Each of the 13 films with (100) faces in this table has its work function and density of states near the Fermi level from a PBEsol calculation run in GPAW.

| crystal | crystal structure | film | work function (eV) | DOS within 0.2 eV of the Fermi level (states/eV per atom) |
|---|---|---|---|---|
| SnPb(100) | Pmma | 7.1 Å | 4.1 | 0.46 |
| Zr3HfZnPt(100) | – | 11 Å, Hf at the surface | 4.0 | 1.20 |
| NbAl3(100) | I4/mmm | 7.6 Å | 4.4 | 0.61 |
| BaLi2Ga2(100) | I4/mmm | 9.9 Å | 2.8 | 0.46 |
| ZrTiSi2(100) | Pmn2_1 | 9.2 Å | 3.8 | 0.52 |
| LuC2(100) | I4/mmm | 3.5 Å | 3.9 | 0.25 |
| Mn2SiGe(100) | P2_1 | 4.6 Å | 4.5 | 0.66 |
| TaNb(100) | P2_1/m | 5.6 Å | 3.9 | 1.28 |
| NbReGe4(100) | C2/m | 16.5 Å | 4.9 | 0.57 |
| CoRuSiGe(100) | P2_1 | 13.9 Å | 4.4 | 0.55 |
| CaMnSi(100) | P4/nmm | 5.8 Å | 3.2 | 0.77 |
| Zr3Ga2(100) | P4/mbm | 3.6 Å | 3.9 | 1.58 |
| NiAg2Sn(100) | Pmn2_1 | 4.6 Å | 4.4 | 0.58 |

No other crystal in the table reaches the density of states near the Fermi level of Zr3Ga2(100), 1.58 states/eV per atom, and none falls below that of LuC2(100), 0.25 states/eV per atom. As far as this table goes, density of states near the Fermi level and work function appear unrelated.